Using PBE+D3(BJ) in VASP 6.6.1, we computed the minimum optical phonon frequency, maximum zone-centre phonon frequency without LO shift and formation energy of 8 crystals of space group P-6m2. The table summarizes what came out.

\begin{tabular}{lrrr}
\hline
crystal & min. optical phonon at Γ (cm⁻¹) & max. phonon at Γ, no LO shift (cm⁻¹) & formation energy (eV/atom) \\
\hline
AlB5As6 & -325.02 & 736.60 & 0.67 \\
Al2B2As3P & -349.60 & 818.91 & 0.40 \\
WTeS & 29.10 & 402.76 & -0.43 \\
MoSnS4 & 36.85 & 425.98 & -0.52 \\
NbReS4 & 30.50 & 417.03 & -0.80 \\
TiTaSe4 & 31.75 & 312.54 & -0.90 \\
TaSeS & 19.90 & 387.00 & -0.98 \\
ZrSeS & 24.31 & 354.69 & -1.33 \\
\hline
\end{tabular}

Of the crystals listed, AlB5As6 has the highest formation energy (0.67 eV/atom) and ZrSeS has the lowest formation energy (-1.33 eV/atom). Sorting by formation energy and by maximum zone-centre phonon frequency without LO shift gives broadly similar orders, since crystals with a higher formation energy tend to have a higher maximum zone-centre phonon frequency without LO shift.

A counterexample: AlB5As6 (formation energy 0.67 eV/atom, maximum zone-centre phonon frequency without LO shift 736.60 cm⁻¹) and Al2B2As3P (formation energy 0.40 eV/atom, maximum zone-centre phonon frequency without LO shift 818.91 cm⁻¹). The formation energy of AlB5As6 is higher, yet its maximum zone-centre phonon frequency without LO shift is lower. The mean formation energy is -1.07 eV/atom among the 3 crystals that contain selenium and -0.14 eV/atom among those that do not. In the phonon table, a negative frequency stands for an imaginary one. When such a value appears, the structure is not stable in the form given and should not be treated as a stable result.